Using PySCF with LDA, the minimum direct gaps were calculated for 12 crystals of space group P3m1. The table below shows what came out. The atomic positions and cell shapes come from an earlier relaxation with PBE. Unlike the other columns, the mean atomic mass needs no calculation of this kind. We can work it out from the formula alone.

| crystal | mean atomic mass (u) | minimum direct gap (eV) |
|---|---|---|
| YScGaN3 | 40.9 | 1.735 |
| YScInN3 | 48.5 | 1.948 |
| ScAlGaN3 | 30.6 | 1.899 |
| Ga5InAs3P3 | 65.1 | 0.225 |
| Cd5PbTe5Se | 123.9 | 0.342 |
| AlGa2As3 | 65.2 | 0.331 |
| SiC2 | 17.4 | 3.157 |
| AlGa2AsP2 | 50.5 | 1.051 |
| LiGaO2 | 27.2 | 0.628 |
| AlGa5P6 | 46.8 | 1.176 |
| SiGe | 50.4 | 0.665 |
| YScAlN3 | 33.8 | 1.430 |

Of all the crystals in the table, SiC2 has the largest minimum direct gap, at 3.157 eV, and Ga5InAs3P3 has the smallest minimum direct gap, at 0.225 eV. As a rule, crystals with a larger minimum direct gap have a lower mean atomic mass, though the rule does not hold in every case. One exception is given by YScInN3 and LiGaO2, with values of minimum direct gap of 1.948 eV and 0.628 eV and values of mean atomic mass of 48.5 u and 27.2 u. Here the crystal with the larger minimum direct gap, YScInN3, has the higher mean atomic mass.